Using VASP 6.6.1, LAK calculations were carried out for 13 crystals that contain caesium. The table holds their calculated formation energy, volume per atom and effective electron mass.

| crystal | structure | formation energy (eV/atom) | volume per atom (Å³) | electron mass (mₑ) |
|---|---|---|---|---|
| CsSrBr2Cl | Pm | −2.50 | 40.46 | 0.39 |
| CsSnF3 | R3c | −2.79 | 22.60 | 0.69 |
| Cs2Cd2Br5Cl | I4/mmm | −1.70 | 34.17 | 0.22 |
| CsSrBrCl2 | P4mm | −2.59 | 38.73 | 0.42 |
| CsPt2S3 | R-3m | −0.92 | 26.69 | 0.53 |
| CsZnAs | P-6m2 | −0.58 | 32.20 | 0.10 |
| ThCs2F6 | P-62m | −4.00 | 19.41 | 1.22 |
| CsCaH3 | cubic perovskite | −0.54 | 19.57 | 0.47 |
| CsPt2Se3 | R-3m | −0.83 | 29.84 | 0.41 |
| Cs2AgSbCl6 | Fm-3m | −1.62 | 31.42 | 0.38 |
| CsSrBr3 | Pnma | −2.44 | 38.83 | 0.38 |
| CsLuSe2 | R-3m | −1.89 | 32.28 | 0.45 |
| CsBaH3 | cubic perovskite | −0.43 | 27.99 | 0.51 |

The volume per atom mostly fell as the effective electron mass rose across the table. An exception appeared between CsSrBr2Cl and CsZnAs. The effective electron mass was 0.39 mₑ for CsSrBr2Cl and 0.10 mₑ for CsZnAs, but the volume per atom was 40.46 Å³ and 32.20 Å³, so the volume per atom of CsSrBr2Cl was larger. ThCs2F6 had the largest effective electron mass, at 1.22 mₑ, and CsZnAs the smallest, at 0.10 mₑ. The calculations gave no information on whether each crystal can actually be made. Some of them exist only on paper.